# Crystals that contain scandium and their band gap and volume per atom

I ran 13 crystals that contain scandium through the unnamed plane-wave code at the r2SCAN+D3(BJ)-ATM level. The table gives their band gap and volume per atom.

```
crystal           band gap (eV)  volume per atom (Å³)
Sc5As4Se (I4/m)            0.00                20.195
LuSc (WC type)             0.00                26.527
ScN (rock salt)            0.31                11.291
YSc2N3 (Cmcm)              0.39                12.450
ScSbTe3 (P2/m)             0.51                31.717
Sc4AlN5 (C2/m)             0.59                10.720
Sc3InN4 (P4/mmm)           0.71                11.628
ScInN2 (P4/mmm)            1.06                11.958
ScAuF4 (Cmmm)              1.21                16.212
ScAlIn2N4 (Pmm2)           1.56                11.220
Sc2AlInN4 (Cm)             1.71                10.864
ScVO4 (I4_1/a)             2.77                10.336
YScV2O8 (I-4)              2.86                11.027
```

There is a rough inverse trend. A larger band gap mostly comes with a smaller volume per atom. ScAuF4 and ScN go against this. ScAuF4 has the larger band gap of the two (1.21 eV against 0.31 eV), but its volume per atom is larger: 16.212 Å³ against 11.291 Å³. Not all of these crystals may be possible to make. The calculations do not show that, and some exist only on paper.